The following values of band gap and volume per atom were calculated for 11 crystals of space group P1 with PBE+D3(BJ), using GPAW.

```
crystal     band gap (eV)  volume per atom (Å³)
ZrHfBr7Cl           2.754                 31.76
ZrBr3Cl             2.740                 31.11
YTaBr3Cl5           1.381                 29.80
TaNbBr5Cl3          0.835                 27.09
HfTiBrCl7           2.162                 26.63
TeSe5               0.254                 25.28
GaIn3Se4            0.775                 24.96
Se8S                0.566                 24.05
SbAsP2              0.000                 21.29
Mo3Se2S4            0.742                 18.05
TaNbW2S8            0.000                 17.81
```

Where the volume per atom is larger, the band gap is usually larger as well. The tendency does not hold for TeSe5 and Mo3Se2S4. Although TeSe5 has the larger volume per atom, 25.28 Å³ compared with 18.05 Å³, its band gap of 0.254 eV is smaller than the 0.742 eV of Mo3Se2S4. Crystals that contain chlorine, 5 in number, average a volume per atom of 29.28 Å³. The rest average 21.91 Å³.